Crystals that contain molybdenum: volume per atom and density of states near the Fermi level

The volume per atom and density of states near the Fermi level shown below were not measured but calculated, with r2SCAN in GPAW, for 15 crystals that contain molybdenum. The mean atomic mass is listed only for comparison, since it can be found from the formula without any calculation.

```
crystal              volume per atom (Å³)  DOS within 0.2 eV of the Fermi level (states/eV per atom)  mean atomic mass (u)
W2MoSi5Ge (Cm)                      13.73                                                       0.08                    75
WMo3C4 (Pmm2)                       10.34                                                       0.19                    65
ZrHfMo2N4 (Pmm2)                    10.86                                                       0.25                    65
Nb3MoN4 (Pmm2)                      10.62                                                       0.25                    54
MoAsP (Cm)                          15.84                                                       0.27                    67
MoP (WC type)                       14.47                                                       0.38                    63
TiMoSi2Ge2 (F222)                   14.60                                                       0.39                    58
CrMoO6 (P4/mmm)                     12.60                                                       0.43                    30
MoSnS4 (Cmmm)                       21.13                                                       0.49                    57
ZrTi2MoSi4 (C2/m)                   15.82                                                       0.50                    49
TiMo2 (cubic Laves)                 16.81                                                       0.53                    80
HfMoCN (P3m1)                       11.63                                                       0.62                    75
MoSn (P2_13)                        18.50                                                       0.90                   107
AgMo (CsCl type)                    16.42                                                       1.28                   102
TiMo (Cmme)                         16.25                                                       1.31                    72
```

There is a clear trend between the density of states near the Fermi level and the volume per atom. On the whole, the crystals with a higher density of states near the Fermi level also show a larger volume per atom. An exception can be found in HfMoCN and MoAsP. With 0.62 states/eV per atom, HfMoCN has a higher density of states near the Fermi level than MoAsP with 0.27 states/eV per atom, yet its volume per atom (11.63 Å³) is smaller than the volume per atom of MoAsP (15.84 Å³). If we separate the crystals that contain nitrogen from the others, we find a mean volume per atom of 11.04 Å³ for these 3 and 15.54 Å³ for the remaining ones.